I run PBEsol calculations in GPAW 26.7.0 for 7 point defects in crystals that contain iron, and the table shows the resulting maximum atomic spin moment and defect formation energy.

| crystal | crystal structure | defect | max. spin moment of an atom (μB) | defect formation energy (eV) |
|---|---|---|---|---|
| NbFeO4 | P2/c | H interstitial, cell of 25 atoms | 3.86 | -0.495 |
| FeRu2Sn | Heusler | Fe-on-Ru antisite, cell of 32 atoms | 3.03 | 0.100 |
| Zr2Fe | I4/mcm | Fe-on-Zr antisite, cell of 24 atoms | 2.40 | 0.834 |
| AlFe3Co2 | P4/mmm | Fe vacancy (8-fold site), cell of 23 atoms | 2.69 | 1.643 |
| AlFeCo2 | Heusler | Co-on-Al antisite, cell of 32 atoms | 2.67 | 1.738 |
| Fe3Ni | Fm-3m | Ni vacancy, cell of 31 atoms | 2.69 | 2.052 |
| Fe3Mo | P6_3/mmc | Mo vacancy, cell of 23 atoms | 1.19 | 3.559 |

The defect formation energy and the maximum atomic spin moment mostly run against each other. A higher defect formation energy usually comes with a smaller maximum atomic spin moment. The Ni vacancy in Fe3Ni and the Fe-on-Zr antisite in Zr2Fe go against this: the Ni vacancy in Fe3Ni has the higher defect formation energy (2.052 eV against 0.834 eV), yet its maximum atomic spin moment is larger, 2.69 μB against 2.40 μB. The defect formation energy is highest for the Mo vacancy in Fe3Mo, at 3.559 eV, and lowest for the H interstitial in NbFeO4, at -0.495 eV. All defects here are neutral. Their energies assume that atoms are exchanged with the pure elements.